Elastic constant C11, elastic constant C13, minimum optical phonon frequency and elastic constant C12 of crystals of space group P3m1

The elastic constant C11, elastic constant C13, minimum optical phonon frequency and elastic constant C12 given here for 9 crystals of space group P3m1 were obtained by calculation, using PBE as implemented in SIESTA.

```
crystal   C11 (GPa)  C13 (GPa)  min. optical phonon at Γ (cm⁻¹)  C12 (GPa)
TiSiC2          332     122.17                            198.0     113.82
MgZnNF          129      60.81                            112.4      79.82
AlGaPN          151      51.64                            112.1      70.68
BaInAs           61      25.70                             87.2      19.94
VWCO            273     186.28                             80.7     161.67
MgCdNF           99      47.29                             73.1      64.21
ZnHgSe2          67      35.19                             35.2      40.87
MgHgNF           88      44.65                             33.8      57.96
AlIn2Bi3         57      20.14                             21.6      24.03
```

- There is a tendency, with some exceptions, for the minimum optical phonon frequency to be higher in crystals where the elastic constant C11 is higher.
- Compare VWCO with MgZnNF. Although VWCO has the higher elastic constant C11 (273 GPa, against 129 GPa for MgZnNF), its minimum optical phonon frequency of 80.7 cm⁻¹ is lower than the 112.4 cm⁻¹ of MgZnNF.
- The minimum optical phonon frequency ranges from 21.6 cm⁻¹ for AlIn2Bi3 to 198.0 cm⁻¹ for TiSiC2.
- The minimum optical phonon frequency decreases step by step along MgZnNF 112.4 cm⁻¹, MgCdNF 73.1 cm⁻¹, MgHgNF 33.8 cm⁻¹, where one element is exchanged for the one below it in the same group.